## Results for crystals that contain platinum: density and volume per atom

Using VASP 6.6.1 at the PBE level, I obtained the density and volume per atom of 15 crystals that contain platinum, as listed below. The column of mean atomic mass needs no calculation, since the formula determines it.

```
crystal          structure  density (g/cm³)  mean atomic mass (u)  volume per atom (Å³)
Pt2B              P6_3/mmc             17.0                 133.7                  13.0
NiPt                P4/mmm             15.7                 126.9                  13.4
AlPt2             fluorite             14.1                 139.0                  16.4
PtAs                  Pmma             13.4                 135.0                  16.7
PtB                 P4/mmm             12.8                 102.9                  13.3
PtH3            Cu3Au type             12.7                  49.5                   6.5
Pt2Te               rutile             12.1                 172.6                  23.6
Au2PtSe4              Cmmm              9.1                 129.3                  23.5
Al2Pt                 P31m              9.0                  83.0                  15.3
AgPtTe2              I-4m2              8.8                 139.5                  26.2
ZrPt2Cl3             P-3m1              8.4                  98.0                  19.4
PdPt2Se6             P-3m1              7.0                 107.8                  25.5
Al3Pt                P-4m2              6.5                  69.0                  17.7
PdPtS3    cubic perovskite              6.4                  79.5                  20.7
BePtBr6              Fm-3m              4.5                  85.4                  31.3
```

In this table BePtBr6 has the largest volume per atom, 31.3 Å³, and PtH3 the smallest, 6.5 Å³. In most cases, the crystal with the higher density has the smaller volume per atom. I note an exception in Pt2Te and Al3Pt: Pt2Te has the higher density (12.1 g/cm³, against 6.5 g/cm³ for Al3Pt), while its volume per atom of 23.6 Å³ is larger than the 17.7 Å³ of Al3Pt. I find Pt2Te denser than Al3Pt despite its larger volume per atom. This follows from the heavier atoms of Pt2Te, with a mean mass of 172.6 u compared with 69.0 u for Al3Pt.

With PBE, volumes usually come out slightly larger than measured, which makes the densities slightly too low.